## Computed volume per atom and density of selected crystals of two elements

The table below gives the volume per atom and density of 10 crystals of two elements, calculated with PBE in VASP. The mean atomic mass is not a result of the calculations. It follows directly from the formula.

\begin{tabular}{lrrr}
\hline
crystal & volume per atom (Å³) & density (g/cm³) & mean atomic mass (u) \\
\hline
Cu2H3 (Pm-3m) & 7.51 & 5.8 & 26.02 \\
Si3B (Pm-3n) & 12.62 & 3.1 & 23.77 \\
Ti3C (Cu3Au type) & 12.75 & 5.1 & 38.90 \\
Cd4O3 (P-62m) & 21.48 & 5.5 & 71.09 \\
Dy3Hf (Cu3Au type) & 26.66 & 10.4 & 166.50 \\
In3F (R-3c) & 23.94 & 6.3 & 90.86 \\
Sc3Cu (Fm-3m) & 20.67 & 4.0 & 49.60 \\
Al3Cl (P-6m2) & 18.02 & 2.7 & 29.10 \\
Zr3Ti (I4/mmm) & 21.73 & 6.1 & 80.38 \\
Ca2S3 (R-3m) & 24.47 & 2.4 & 35.27 \\
\hline
\end{tabular}

The largest volume per atom in the table belongs to Dy3Hf, at 26.66 Å³, and the smallest to Cu2H3, at 7.51 Å³. In most cases, a crystal whose volume per atom is larger also has a higher mean atomic mass. The trend does not hold for Ca2S3 and Cd4O3. Although Ca2S3 has a larger volume per atom (24.47 Å³ versus 21.48 Å³), its mean atomic mass is lower, at 35.27 u compared with 71.09 u.